Below are the volume per atom and density of 11 crystals of two elements, each calculated with PBE using VASP.

```
crystal  structure  volume per atom (Å³)  density (g/cm³)
SnH2          Immm                 13.07              5.1
PbF2           R3m                 18.01              7.5
BiTe3     P6_3/mmc                 33.74              7.3
SbS         P4/mmm                 24.62              5.2
Al3H          Pmmn                 13.52              2.5
SnF3        P6/mmm                 18.15              4.0
CoC           R-3m                  8.01              7.4
Zn6O           R-3                 14.49              6.7
CuO2        P6/mmm                 12.15              4.4
Ta4O         P-6m2                 23.10             10.6
NaS6         Pm-3m                 36.90              1.4
```

The density is highest for Ta4O and lowest for NaS6, at 10.6 g/cm³ and 1.4 g/cm³ respectively. Across this table, knowing the volume per atom says little about the density. Density equals the mean atomic mass divided by the volume per atom. With mass in u and volume in Å³, multiplying by 1.6605 gives g/cm³.